**Lattice parameter a and minimum optical phonon frequency for a set of crystals with the half-Heusler structure that contain silicon**

For 20 crystals with the half-Heusler structure that contain silicon, lattice parameter a and minimum optical phonon frequency were computed at the PBE level using VASP and are summarized in the table.

```
crystal,a (Å),min. optical phonon at Γ (cm⁻¹)
CoNiSi,5.362,227
VNiSi,5.481,269
CoPdSi,5.504,233
NiRuSi,5.513,209
CoPtSi,5.596,223
NiMoSi,5.604,234
NbNiSi,5.668,251
VRuSi,5.715,200
HfNiSi,5.783,236
RuMoSi,5.805,220
MnPtSi,5.808,223
GaCuSi,5.811,109
PdMoSi,5.922,191
MnAuSi,5.998,196
MnAgSi,6.008,183
HfPtSi,6.096,177
ZrPtSi,6.131,205
HfMoSi,6.154,123
HfTiSi,6.249,-40
MnHgSi,6.257,139
```

The minimum optical phonon frequency ranges from -40 cm⁻¹ for HfTiSi to 269 cm⁻¹ for VNiSi. A higher minimum optical phonon frequency is mostly accompanied by a smaller lattice parameter a.

For HfNiSi and NiRuSi the trend does not hold: HfNiSi has the higher minimum optical phonon frequency (236 cm⁻¹, 209 cm⁻¹ for NiRuSi), and its lattice parameter a of 5.783 Å is larger than the 5.513 Å of NiRuSi. A further deviation occurs for ZrPtSi and GaCuSi. With minimum optical phonon frequency values of 205 cm⁻¹ and 109 cm⁻¹, ZrPtSi has the higher minimum optical phonon frequency, yet its lattice parameter a (6.131 Å) is larger than that of GaCuSi (5.811 Å). The homologous series CoNiSi 227 cm⁻¹, CoPdSi 233 cm⁻¹, CoPtSi 223 cm⁻¹ shows no uniform trend in minimum optical phonon frequency. The minimum optical phonon frequency averages 124 cm⁻¹ over the 4 entries that contain hafnium and 207 cm⁻¹ over all other entries. The phonon frequencies are tabulated with imaginary values shown as negative. A negative frequency therefore indicates that the structure is unstable in this form.